Computed maximum shift of a host atom and outward shift of the neighbours for a set of point defects in crystals that contain nitrogen

The table below collects the calculated maximum shift of a host atom and outward shift of the neighbours of 21 point defects in crystals that contain nitrogen, obtained with SevenNet-l3i5 in SevenNet 0.13.0.

| crystal | crystal structure | defect | max. shift of a host atom (Å) | mean outward shift of neighbours (Å) |
|---|---|---|---|---|
| ScInN2 | P3m1 | In vacancy, cell of 35 atoms | 0.44 | 0.26 |
| AlB5N6 | P31m | N vacancy (site 1 of 3), cell of 35 atoms | 0.39 | 0.02 |
| Si3Ge3N8 | R3 | N vacancy (next to 1 Ge and 2 Si), cell of 27 atoms | 0.37 | −0.10 |
| Al2Ga3InN6 | Cm | Ga vacancy (site 3 of 3), cell of 35 atoms | 0.29 | 0.23 |
| Al6C3N2 | R-3m | N vacancy, cell of 32 atoms | 0.28 | 0.03 |
| LiGe2N3 | Cmc2_1 | N vacancy (3-fold site), cell of 35 atoms | 0.20 | −0.18 |
| Hf3N4 | I-43d | N vacancy, cell of 27 atoms | 0.19 | −0.01 |
| TiNb3N4 | P-6m2 | Nb vacancy (site 2 of 2), cell of 31 atoms | 0.17 | 0.10 |
| GaAlN2 | R-3m | Al vacancy, cell of 31 atoms | 0.13 | 0.13 |
| SiGe5N8 | Pm | Ge vacancy (site 4 of 5), cell of 27 atoms | 0.13 | 0.04 |
| Sc4InN5 | R-3m | N vacancy (site 2 of 3), cell of 29 atoms | 0.12 | 0.02 |
| Hf2TiCN2 | I4/mmm | N vacancy, cell of 29 atoms | 0.12 | 0.03 |
| TaWN2 | Imm2 | W vacancy, cell of 31 atoms | 0.11 | 0.07 |
| Ti2CN | P-3m1 | Ti vacancy (next to 3 C and 3 N), cell of 47 atoms | 0.11 | 0.10 |
| NbAlN2 | R-3m | N vacancy, cell of 27 atoms | 0.11 | 0.05 |
| ZrHfN2 | P-3m1 | N vacancy (next to 6 Hf), cell of 31 atoms | 0.09 | 0.00 |
| SiGe4SnN8 | C2/m | Si-on-Ge antisite (6-fold site), cell of 28 atoms | 0.08 | −0.07 |
| Ti2N | P4_2/mnm | N vacancy, cell of 23 atoms | 0.07 | 0.05 |
| Hf4CS2N | P-3m1 | N vacancy, cell of 31 atoms | 0.06 | 0.00 |
| Ti3TlN | Pm-3m | N vacancy, cell of 34 atoms | 0.02 | 0.00 |
| Zr4CN3 | Pm-3m | C vacancy, cell of 31 atoms | 0.02 | 0.02 |

Judging from this table, the outward shift of the neighbours says little about the maximum shift of a host atom.